The formation energy and volume per atom of crystals that contain boron

The table below lists the formation energy and volume per atom of 14 crystals that contain boron, all calculated with PET-MAD-S 1.6 in UPET.

| crystal | structure | formation energy (eV/atom) | volume per atom (Å³) |
|---|---|---|---|
| Mg3BN3 | P4/mmm | −1.02 | 10.69 |
| Al3B3PN5 | Cm | −0.85 | 10.50 |
| ThWB4 | Cmmm | −0.61 | 11.17 |
| ThLaW2B8 | Amm2 | −0.57 | 11.29 |
| LaWB4 | Cmmm | −0.52 | 11.42 |
| AlIn2B3N6 | P31m | −0.33 | 9.72 |
| Al3BAs4 | Amm2 | −0.32 | 20.54 |
| MgB2 | P6/mmm | −0.20 | 9.38 |
| BAs | zinc blende | −0.10 | 13.69 |
| InB2P3 | R3 | −0.02 | 16.02 |
| Ga3BSb4 | P3m1 | 0.03 | 26.04 |
| Al2InBSb4 | P3m1 | 0.07 | 27.88 |
| Cu4BN2Cl | P4/mmm | 0.07 | 12.05 |
| GaBBi2 | P3m1 | 0.51 | 26.23 |

One trend stands out: when the volume per atom is larger, the formation energy is in most cases higher too. Exceptions do occur, such as ThWB4 compared with MgB2. With 11.17 Å³ against 9.38 Å³, ThWB4 has the larger volume per atom, but its formation energy (−0.61 eV/atom) is lower than that of MgB2 (−0.20 eV/atom). Of the crystals listed, 4 contain nitrogen. Their mean volume per atom is 10.74 Å³, while the others have a mean of 17.37 Å³.